## Crystals of three elements, with density of states near the Fermi level, Fermi velocity and longitudinal speed of sound

Calculated density of states near the Fermi level, Fermi velocity and longitudinal speed of sound are tabulated for 7 crystals of three elements. Calculations were done with r2SCAN in GPAW.

<table>
<tr><th>crystal</th><th>structure</th><th>DOS within 0.2 eV of the Fermi level (states/eV per atom)</th><th>mean Fermi velocity (×10⁵ m/s)</th><th>longitudinal speed of sound (km/s)</th></tr>
<tr><td>LiMgPd2</td><td>Heusler</td><td>0.173</td><td>11.478</td><td>4.54</td></tr>
<tr><td>Li2AlPd</td><td>F-43m</td><td>0.350</td><td>9.022</td><td>5.15</td></tr>
<tr><td>LiPd2Si</td><td>Heusler</td><td>0.397</td><td>8.135</td><td>5.19</td></tr>
<tr><td>LiMgSn</td><td>half-Heusler</td><td>0.401</td><td>8.696</td><td>3.87</td></tr>
<tr><td>LiRu2W</td><td>Heusler</td><td>0.677</td><td>4.225</td><td>5.46</td></tr>
<tr><td>CoRu2W</td><td>P4/mmm</td><td>0.786</td><td>4.092</td><td>6.23</td></tr>
<tr><td>NbCoRu2</td><td>P4/mmm</td><td>1.053</td><td>3.955</td><td>6.43</td></tr>
</table>

Where the longitudinal speed of sound is higher, the Fermi velocity is usually lower. Compare LiMgPd2 (longitudinal speed of sound 4.54 km/s, Fermi velocity 11.478 ×10⁵ m/s) with LiMgSn (longitudinal speed of sound 3.87 km/s, Fermi velocity 8.696 ×10⁵ m/s). LiMgPd2 has the higher longitudinal speed of sound, yet the higher Fermi velocity. At 6.43 km/s, the longitudinal speed of sound of NbCoRu2 is the highest in the table. The lowest is that of LiMgSn, at 3.87 km/s. The 3 crystals that contain ruthenium have a mean longitudinal speed of sound of 6.04 km/s, the others a mean of 4.69 km/s.